For 11 nickel vacancies, the table reports the maximum shift of a host atom, density of states near the Fermi level and outward shift of the neighbours. These are calculated values: the unnamed code was used with PBE throughout.

```
crystal      crystal structure                                                      defect  max. shift of a host atom (Å)  DOS within 0.4 eV of the Fermi level (states/eV per atom)  mean outward shift of neighbours (Å)
Al3NiCu2                  P2/m                                Ni vacancy, cell of 23 atoms                            0.1                                                       0.22                                -0.038
Co2NiSi6                I4/mmm                                Ni vacancy, cell of 35 atoms                            0.1                                                       0.27                                -0.083
CoNi4Si10                 Immm                  Ni vacancy (site 1 of 2), cell of 29 atoms                            0.2                                                       0.28                                -0.114
Ni5Pt3Si8                   Cm                  Ni vacancy (site 4 of 4), cell of 31 atoms                            0.2                                                       0.30                                -0.049
Co2Ni3PtSi6                 Pm                  Ni vacancy (site 2 of 3), cell of 23 atoms                            0.1                                                       0.32                                -0.035
GaNi                 CsCl type                                Ni vacancy, cell of 31 atoms                            0.1                                                       0.48                                -0.064
NiS                  NiAs type                                Ni vacancy, cell of 35 atoms                            0.2                                                       0.75                                -0.046
Fe3CoNi8                  Cmmm                  Ni vacancy (site 2 of 3), cell of 23 atoms                            0.1                                                       0.82                                -0.022
Fe3CoNi3Pt5               P2/m  Ni vacancy (next to 1 Co, 4 Fe and 7 Pt), cell of 23 atoms                            0.0                                                       0.87                                -0.015
MnCoNi6                 P4/mmm        Ni vacancy (next to 4 Mn and 8 Ni), cell of 31 atoms                            0.1                                                       1.17                                -0.022
NiPt3               Cu3Au type                                Ni vacancy, cell of 31 atoms                            0.0                                                       1.41                                -0.022
```

Crystals with a higher density of states near the Fermi level mostly have a larger outward shift of the neighbours as well, though not in every case. The Ni vacancy in GaNi and the Ni vacancy in Al3NiCu2 go against this tendency. The density of states near the Fermi level of the Ni vacancy in GaNi (0.48 states/eV per atom) is higher than that of the Ni vacancy in Al3NiCu2 (0.22 states/eV per atom), yet its outward shift of the neighbours (-0.064 Å) is smaller than the outward shift of the neighbours of the Ni vacancy in Al3NiCu2 (-0.038 Å). The same kind of exception appears for the Ni vacancy in NiS and the Ni vacancy in Co2Ni3PtSi6. Although the Ni vacancy in NiS has the higher density of states near the Fermi level, with 0.75 states/eV per atom against 0.32 states/eV per atom, the outward shift of the neighbours of the Ni vacancy in NiS is smaller, at -0.046 Å compared with -0.035 Å for the Ni vacancy in Co2Ni3PtSi6. The outward shift of the neighbours ranges from -0.114 Å for the Ni vacancy in CoNi4Si10 to -0.015 Å for the Ni vacancy in Fe3CoNi3Pt5. For the 4 crystals in the table that contain silicon, the outward shift of the neighbours averages -0.070 Å, while the remaining crystals average -0.033 Å.